Bromine-doped crystals, with calculated substitution energy and distance to the site's neighbours

Below are 13 bromine-doped crystals. For each, the table gives substitution energy and distance to the site's neighbours as calculated with PBEsol in the unnamed code.

```
crystal    crystal structure                      defect  substitution energy (eV)  mean distance to neighbours (Å)
BeO                 P4_2/mnm  Br-doped, cell of 64 atoms                      10.9                            2.131
LaAlO3                  R-3c  Br-doped, cell of 40 atoms                       8.5                            2.261
CaO                rock salt  Br-doped, cell of 32 atoms                       5.6                            2.642
MoP2                  Cmc2_1  Br-doped, cell of 36 atoms                       2.3                            2.399
ZnS                      R3m  Br-doped, cell of 30 atoms                       2.1                            2.626
Cu4SeO                 P-43m  Br-doped, cell of 24 atoms                       1.8                            2.264
Mg2SeS                   R3m  Br-doped, cell of 32 atoms                       1.5                            2.749
PbO2                P4_2/mnm  Br-doped, cell of 24 atoms                       1.3                            2.684
CdCu2GeS4             Pmn2_1  Br-doped, cell of 32 atoms                       1.0                            2.626
NaCrS2                  R-3m  Br-doped, cell of 28 atoms                       0.8                            2.688
GeSnSeS3                  P1  Br-doped, cell of 36 atoms                       0.4                            2.701
PdTe               NiAs type  Br-doped, cell of 32 atoms                       0.3                            2.858
Sn2SeS3                 R-3m  Br-doped, cell of 24 atoms                      −0.4                            2.875
```

The distance to the site's neighbours mostly runs against the substitution energy. A higher substitution energy tends to mean a smaller distance to the site's neighbours. An example that breaks the trend is Br-doped CaO, whose substitution energy of 5.6 eV is higher than the 1.8 eV of Br-doped Cu4SeO, but whose distance to the site's neighbours of 2.642 Å is larger than the 2.264 Å of Br-doped Cu4SeO. Br-doped Mg2SeS and Br-doped CdCu2GeS4 do not follow the trend either. The substitution energy of Br-doped Mg2SeS (1.5 eV) is higher than that of Br-doped CdCu2GeS4 (1.0 eV), but the distance to the site's neighbours of Br-doped Mg2SeS (2.749 Å) is larger than the distance to the site's neighbours of Br-doped CdCu2GeS4 (2.626 Å). The energies listed assume neutral defects and the pure elements as the source and sink of atoms.